# Density of states near the Fermi level and work function calculated for single layers

The 9 single layers in the table below were treated with WC in PySCF, and their calculated density of states near the Fermi level and work function are listed. Structural relaxation had been performed separately, using PBEsol, before the properties were calculated.

| crystal | DOS within 0.2 eV of the Fermi level (states/eV per atom) | work function (eV) |
|---|---|---|
| HfNbTe4 | 0.530 | 4.63 |
| VWTe4 | 0.468 | 4.89 |
| NbWTe4 | 0.703 | 5.03 |
| HfNbS4 | 0.361 | 5.52 |
| PtMoS4 | 0.506 | 5.43 |
| TaWTe4 | 0.689 | 4.98 |
| ReWTe4 | 0.323 | 4.32 |
| CoO2 | 0.667 | 7.75 |
| HfNbSe4 | 0.400 | 5.06 |

At 7.75 eV, the work function of CoO2 is the largest in the set. The smallest value, 4.32 eV, belongs to ReWTe4. The data show no consistent trend linking the work function to the density of states near the Fermi level. Of the crystals in the table, 5 contain tellurium. Their mean work function is 4.77 eV, whereas the remaining crystals average 5.94 eV.